The table below lists the ionisation energy and minimum direct gap of 14 films that contain cadmium, all calculated with PBEsol+D3(BJ) in GPAW 26.7.0. The geometries were taken from an earlier relaxation with PBE.

```
crystal,crystal structure,film,ionisation energy (eV),minimum direct gap (eV)
CdF2(111),fluorite,19.0 Å,8.30,3.12
ZnCdSeS(11-20),P3m1,6.2 Å,6.02,1.98
Cd3TeSeS(11-20),P3m1,4.4 Å,5.76,1.95
Zn2CdS3(100),I-4m2,7.9 Å,6.04,1.93
Cd2SeS(11-20),P3m1,8.6 Å,6.01,1.61
ZnCdTe2(11-20),R3m,9.0 Å,5.34,1.47
CdTe(110),–,"12 Å, Te at the surface",5.31,1.23
CdHgTeS(11-20),P3m1,8.9 Å,5.58,1.07
Cd3Te2Se(10-10),–,"12 Å, Se at the surface",5.57,1.02
Cd5Te3Se2(110),–,"12 Å, Se at the surface",5.48,0.99
Cd2HgTe2Se(010),Imm2,9.2 Å,5.29,0.93
Cd3Te2S(10-10),–,"12 Å, S at the surface",5.58,0.89
Cd5Te3S2(110),–,"12 Å, S at the surface",5.52,0.81
LiCdAs(110),half-Heusler,8.9 Å,4.25,0.48
```

The minimum direct gap and the ionisation energy tend to rise together: where the minimum direct gap is larger, the ionisation energy is mostly higher too. The tendency does not hold for every pair. CdTe(110) has the larger minimum direct gap (1.23 eV against 0.89 eV for Cd3Te2S(10-10)), yet its ionisation energy of 5.31 eV is lower than that of Cd3Te2S(10-10), at 5.58 eV. At one end of the range stands CdF2(111), whose minimum direct gap of 3.12 eV is the largest in the table, and at the other end LiCdAs(110), with 0.48 eV.